The effective electron mass and volume per atom given below for 14 crystals of space group I-42m were obtained from r2SCAN calculations performed with VASP 6.6.1. The mean atomic mass listed in the table is not a calculated quantity but follows directly from the chemical formula.

| crystal | mean atomic mass (u) | electron mass (mₑ) | volume per atom (Å³) |
|---|---|---|---|
| SrTiAl2O6 | 28.5 | 1.41 | 9.89 |
| BaSrZr2O6 | 50.3 | 0.70 | 14.41 |
| MgAl2Se4 | 56.3 | 0.22 | 25.22 |
| ZnBeSn2As4 | 76.4 | 0.13 | 23.75 |
| CdCu2I4 | 106.7 | 0.26 | 33.26 |
| BaCaZr2O6 | 45.6 | 0.95 | 13.99 |
| SrHfAl2O6 | 41.6 | 1.12 | 10.08 |
| Li2HgSiSe4 | 69.8 | 0.19 | 23.98 |
| SrZrAl2O6 | 32.9 | 1.22 | 10.14 |
| Zn2AlAgSe4 | 72.7 | 0.14 | 23.64 |
| LuY2ScO6 | 49.4 | 0.89 | 14.06 |
| Li3BiO4 | 36.7 | 0.53 | 11.86 |
| Ga3InAs4 | 78.0 | 0.04 | 24.11 |
| TiCdCu2Te4 | 99.7 | 0.77 | 28.97 |

There is a general tendency for the mean atomic mass to decrease as the effective electron mass increases. A comparison of TiCdCu2Te4 and MgAl2Se4 runs against this tendency. TiCdCu2Te4 has the larger effective electron mass of the two (0.77 mₑ against 0.22 mₑ), while its mean atomic mass (99.7 u) is higher than that of MgAl2Se4 (56.3 u).